Table of band gap and volume per atom for crystals that contain sulfur

For 12 crystals that contain sulfur I calculated the band gap and volume per atom with r2SCAN, running the calculations in the unnamed plane-wave code. The table lists the results.

\begin{tabular}{lrrr}
\hline
crystal & structure & band gap (eV) & volume per atom (Å³) \\
\hline
Sn8Te4SeS3 & R-3m & 0.000 & 28.5 \\
NaInS2 & I-42d & 2.519 & 26.5 \\
HgS & zinc blende & 0.000 & 26.1 \\
Li3CrS4 & P-43m & 0.000 & 25.6 \\
ThKCuS3 & Cmcm & 2.260 & 25.1 \\
Ag5PS4I2 & Amm2 & 1.505 & 24.3 \\
MgS & P3m1 & 4.136 & 22.7 \\
Ti4TeSe2S5 & Cm & 0.000 & 21.6 \\
Na4Mg2CS2 & P4/mmm & 0.000 & 20.3 \\
LiSbS3 & R3c & 0.686 & 20.2 \\
CaMg2S3 & P-3m1 & 3.281 & 19.4 \\
IrS2 & rutile & 0.000 & 17.6 \\
\hline
\end{tabular}

I could not find a clear link between the volume per atom and the band gap in these data. For the 3 crystals that contain magnesium, the volume per atom averages 20.8 Å³, against 23.9 Å³ for the remaining ones. Of all the crystals here, Sn8Te4SeS3 has the largest volume per atom (28.5 Å³) and IrS2 the smallest volume per atom (17.6 Å³).